### Calculated density, bulk modulus, elastic constant C44 and lattice parameter a of crystals of space group P4/nmm

The table collects AM05 results from SIESTA 5.4.2 for the density, bulk modulus, elastic constant C44 and lattice parameter a of 7 crystals of space group P4/nmm.

```
crystal	density (g/cm³)	bulk modulus (GPa)	C44 (GPa)	a (Å)
MoSiAs	7.25	175.6	98	3.4432
NaMgBi	4.89	23.9	9	4.7083
CaClF	3.06	55.2	32	3.8845
NaMgSb	3.42	27.8	13	4.6280
BaClF	4.53	47.0	19	4.4080
PbClF	7.11	56.9	19	4.1167
SnClF	4.92	54.1	18	4.0179
```

In most cases, the crystal with the larger lattice parameter a has the lower elastic constant C44. Compared with SnClF, BaClF has a larger lattice parameter a (4.4080 Å against 4.0179 Å) but a higher elastic constant C44 (19 GPa against 18 GPa), contrary to the trend. MoSiAs has the highest elastic constant C44 in the table (98 GPa), and NaMgBi has the lowest elastic constant C44 (9 GPa).